**Crystals that contain selenium: band gaps**

Listed below are 13 crystals that contain selenium with their band gaps, as computed with PBE in Elk. Before these calculations, the structures had been relaxed with PBEsol. The mean atomic mass is determined by the formula and requires no calculation.

```
crystal	structure	mean atomic mass (u)	band gap (eV)
K2Se	antifluorite	52.4	2.234
SrSe	rock salt	83.3	2.163
Sr4Te3Se	Pm-3m	101.5	1.760
Zn2Cd4Se3S3	P3m1	76.1	0.784
ZnCdSe2	P3m1	83.9	0.761
BaAg2Se2	I4/mmm	102.2	0.749
Cd2TeSe	Pmc2_1	107.8	0.599
Cd2TeSe	P3m1	107.8	0.284
Pb2SeS	P4/mmm	131.4	0.163
CuSe	wurtzite	71.3	0.000
SnSe2	rutile	92.2	0.000
InCuSe2	P-4m2	84.1	0.000
ZnSe	rock salt	72.2	0.000
```

Sr4Te3Se and BaAg2Se2 have nearly the same mean atomic mass (101.5 u and 102.2 u) but clearly different values of band gap (1.760 eV and 0.749 eV). No clear relation between the mean atomic mass and the band gap is apparent in the table. As a rule, band gaps obtained with PBE fall below the measured ones.